# The formation energy, density and volume per atom of crystals that contain carbon

The table collects calculated formation energy, density and volume per atom for 7 crystals that contain carbon. The method was PBE, and the program SIESTA. Unlike the other columns, the mean atomic mass was not calculated but taken from the formula.

| crystal | formation energy (eV/atom) | density (g/cm³) | volume per atom (Å³) | mean atomic mass (u) |
|---|---|---|---|---|
| NiC (rock salt) | 1.02 | 6.941 | 8.46 | 35.35 |
| TaNbC (P3m1) | -0.62 | 11.259 | 14.05 | 95.29 |
| HfTiBC (Pc) | -0.60 | 9.166 | 11.29 | 62.29 |
| VMoC2 (P-3m1) | -0.15 | 7.087 | 10.01 | 42.73 |
| SiC (P3m1) | -0.24 | 3.132 | 10.63 | 20.05 |
| TaNbVC3 (P3m1) | -0.59 | 9.435 | 10.58 | 60.14 |
| La6ZnSnC2 (P4/mmm) | -0.28 | 6.071 | 28.49 | 104.16 |

The density ranges from 3.132 g/cm³ for SiC to 11.259 g/cm³ for TaNbC. There is a tendency for density and formation energy to run in opposite directions: a higher density generally comes with a lower formation energy. The tendency has exceptions. One is NiC, which has a higher density than SiC (6.941 g/cm³ against 3.132 g/cm³) but a formation energy of 1.02 eV/atom, higher than the -0.24 eV/atom of SiC. The comparison of VMoC2 with La6ZnSnC2 provides a further case. For VMoC2 the density is 7.087 g/cm³, which is higher than the 6.071 g/cm³ found for La6ZnSnC2, and yet the formation energy of VMoC2, at -0.15 eV/atom, is higher than that of La6ZnSnC2, at -0.28 eV/atom.

It should be borne in mind that such calculations say nothing about whether each of these crystals can be prepared. Some are known only on paper.